**Crystals that contain germanium: maximum zone-centre phonon frequency without LO shift, Young's modulus and minimum optical phonon frequency**

The maximum zone-centre phonon frequency without LO shift, Young's modulus and minimum optical phonon frequency given here for 10 crystals that contain germanium were calculated, with PET-MAD-S 1.6 as the method and UPET as the code. Keep in mind that the mean atomic mass comes from the formula alone, not from the calculations.

```
crystal	structure	max. phonon at Γ, no LO shift (cm⁻¹)	Young's modulus (GPa)	mean atomic mass (u)	min. optical phonon at Γ (cm⁻¹)
Ta2NbGe6	C222	252.27	271.9	99	112.5
TiVSi2Ge2	F222	370.16	259.8	50	131.6
Si5Ge2C3	C2	712.51	255.2	32	182.4
MgGeN2	P3m1	851.00	208.6	31	172.2
PdPtGe2	Pmn2_1	236.39	141.6	112	63.0
Si12GeSn	R3m	499.59	123.4	38	45.3
GePb5C4	Imm2	491.02	101.6	116	43.0
Mo4Ge3Sn	R3m	305.55	93.0	90	73.9
Si3Ge4Sn3	R3m	418.61	81.9	73	35.4
Ge3Pb	P3m1	263.70	66.3	106	28.1
```

As a rule, the Young's modulus tends to be higher where the minimum optical phonon frequency is higher. Against the tendency, the Young's modulus of Si5Ge2C3 is lower than that of Ta2NbGe6 (255.2 GPa against 271.9 GPa), even though Si5Ge2C3 has the higher minimum optical phonon frequency (182.4 cm⁻¹ against 112.5 cm⁻¹). Comparing Mo4Ge3Sn with Si12GeSn gives another case of this kind. The minimum optical phonon frequency is higher for Mo4Ge3Sn, 73.9 cm⁻¹ against 45.3 cm⁻¹ for Si12GeSn, but the Young's modulus of Mo4Ge3Sn, at 93.0 GPa, is lower than the 123.4 GPa found for Si12GeSn. For the 3 entries that contain tin, the Young's modulus averages 99.4 GPa. The remaining entries average 186.4 GPa. Of all entries, Ta2NbGe6 has the highest Young's modulus (271.9 GPa), while Ge3Pb has the lowest (66.3 GPa).